Status of the band gaps calculations for crystals of space group Fd-3m that contain oxygen

In this round I calculated band gaps for 7 crystals of space group Fd-3m that contain oxygen using SIESTA with vdW-DF-cx, and I list the values here. All structures were relaxed beforehand with PBE, and I kept them fixed for the calculations reported here. Unlike the other columns, the mean atomic mass needs no calculation beyond the formula.

```
crystal	mean atomic mass (u)	band gap (eV)
KAlO2	25	3.061
RbAlO2	36	3.410
Fe3O4	33	0.000
CsAlO2	48	4.272
NaAlO2	20	1.515
Rh3O4	53	0.000
AlTlO2	66	2.132
```

I looked for a trend between band gap and mean atomic mass but found none that is clear in these data. In the series NaAlO2 1.515 eV, KAlO2 3.061 eV, RbAlO2 3.410 eV, CsAlO2 4.272 eV, only one element changes, moving down a group, and the band gap rises at each step.